### Exercise: comparing effective hole mass, band gap, effective electron mass and volume per atom across crystals that contain selenium

Let us work through a set of 14 crystals that contain selenium. Their effective hole mass, band gap, effective electron mass and volume per atom were calculated with VASP 6.6.1 at the PBEsol level and are listed below.

| crystal | hole mass (mₑ) | band gap (eV) | electron mass (mₑ) | volume per atom (Å³) |
|---|---|---|---|---|
| CaZnSnSe4 (Aem2) | 1.84 | 1.117 | 0.230 | 27.2 |
| Mg8Se3S5 (P3m1) | 0.74 | 2.585 | 0.230 | 23.8 |
| LiAlSe2 (Pna2_1) | 0.70 | 3.050 | 0.249 | 23.0 |
| Mg3CdSe2S2 (Pm) | 0.63 | 1.968 | 0.192 | 24.8 |
| SrZnTeSe (R3m) | 0.45 | 0.966 | 0.284 | 26.6 |
| Mg3Zn3Se4S2 (P-4m2) | 0.44 | 1.878 | 0.160 | 23.1 |
| AlGaAg2Se2S2 (C2) | 0.39 | 1.061 | 0.132 | 22.4 |
| SnSe2 (Fdd2) | 0.32 | 0.990 | 0.155 | 30.3 |
| Be3Cd4Te6Se (Cm) | 0.27 | 1.223 | 0.129 | 27.6 |
| ScAgSeS (R3m) | 0.26 | 0.964 | 1.331 | 19.7 |
| Zn4TeSe2S (I-42m) | 0.26 | 1.290 | 0.104 | 22.8 |
| Zn5TeSe4 (Imm2) | 0.23 | 0.878 | 0.087 | 23.5 |
| ZnIn2Se4 (I-42m) | 0.21 | 0.796 | 0.098 | 26.6 |
| Cd3TeSe2 (I-4m2) | 0.12 | 0.392 | 0.043 | 30.2 |

As a rule, effective hole mass and effective electron mass move together in this table. A larger effective hole mass tends to come with a larger effective electron mass, though not in every case. A departure from this is found for Mg3CdSe2S2 and ScAgSeS. Although the effective hole mass of Mg3CdSe2S2 is larger (0.63 mₑ versus 0.26 mₑ), its effective electron mass is smaller (0.192 mₑ versus 1.331 mₑ). Of all the crystals listed, ScAgSeS has the largest effective electron mass, 1.331 mₑ, while Cd3TeSe2 has the smallest, 0.043 mₑ.